We calculated the mean nearest-neighbour distance, density and band gap of 16 crystals of space group C222_1 with r2SCAN, using the unnamed code. The table collects the results.

| crystal | mean nearest-neighbour distance (Å) | density (g/cm³) | band gap (eV) |
|---|---|---|---|
| CO2 | 1.38 | 3.1 | 7.82 |
| NaLiAl2O4 | 1.84 | 2.7 | 4.86 |
| GeO2 | 1.73 | 3.6 | 4.25 |
| TiO2 | 1.81 | 1.8 | 3.80 |
| SnSiO4 | 1.68 | 3.6 | 3.72 |
| NaLiAl2Se4 | 2.45 | 3.2 | 3.22 |
| SiS2 | 2.13 | 2.1 | 3.05 |
| SnO2 | 1.93 | 3.7 | 2.81 |
| NaLiGa2Se4 | 2.47 | 3.9 | 2.43 |
| NaLiIn2Se4 | 2.60 | 4.0 | 1.97 |
| AlGa2AsN2 | 2.03 | 5.2 | 1.34 |
| SiGe2 | 2.43 | 4.8 | 1.07 |
| AlIn2Sb3 | 2.73 | 5.2 | 0.67 |
| AlGaInSb2P | 2.57 | 4.8 | 0.56 |
| AlB2Sb3 | 2.36 | 5.3 | 0.52 |
| BaSrSi4 | 2.71 | 3.8 | 0.00 |

The density ranges from 1.8 g/cm³ for TiO2 up to 5.3 g/cm³ for AlB2Sb3. Crystals with a larger band gap mostly have a lower density. BaSrSi4 and AlGa2AsN2 are one counterexample. The band gap of AlGa2AsN2 (1.34 eV) is larger than that of BaSrSi4 (0.00 eV), but the density of AlGa2AsN2 (5.2 g/cm³) is higher than that of BaSrSi4 (3.8 g/cm³). Compare GeO2 with SiS2 as well. The band gap is larger for GeO2 (4.25 eV) than for SiS2 (3.05 eV), and still the density of GeO2 is higher: 3.6 g/cm³ against 2.1 g/cm³. If we group by whether the crystals contain antimony, the 3 that do average 5.1 g/cm³ in density, and the others 3.5 g/cm³.